Calculated minimum direct gap, ionisation energy, electron affinity and surface energy of films that contain lanthanum

Each row of the table corresponds to one of 7 films that contain lanthanum and gives its minimum direct gap, ionisation energy, electron affinity and surface energy. The values were calculated with HSE06 using the unnamed code.

```
crystal,crystal structure,film,minimum direct gap (eV),ionisation energy (eV),electron affinity (eV),surface energy (J/m²)
LaZnPO(100),P4/nmm,8.0 Å,2.05,4.184,2.1,0.9
LaTaO4(110),Cmc2_1,3.8 Å,5.58,6.867,1.3,0.7
LaBiTeO2(100),I4mm,4.0 Å,2.28,4.781,2.5,0.5
LaNbO4(110),C2/c,9.8 Å,5.32,6.161,0.9,1.0
LaAs2(001),P2_1/c,10.2 Å,0.93,3.790,3.1,1.0
LaBiO4(001),C2/c,6.2 Å,2.52,6.489,4.1,1.0
La2SeNF(110),C2/m,15.1 Å,3.08,4.911,1.9,0.8
```

Looking at the electron affinity and the minimum direct gap side by side, one tends to fall as the other rises: a larger electron affinity mostly comes with a smaller minimum direct gap. Set against LaZnPO(100), LaBiO4(001) breaks the pattern: with 4.1 eV its electron affinity is larger than the 2.1 eV of LaZnPO(100), but with 2.52 eV its minimum direct gap is larger than the 2.05 eV of LaZnPO(100). The electron affinity ranges from 0.9 eV for LaNbO4(110) up to 4.1 eV for LaBiO4(001).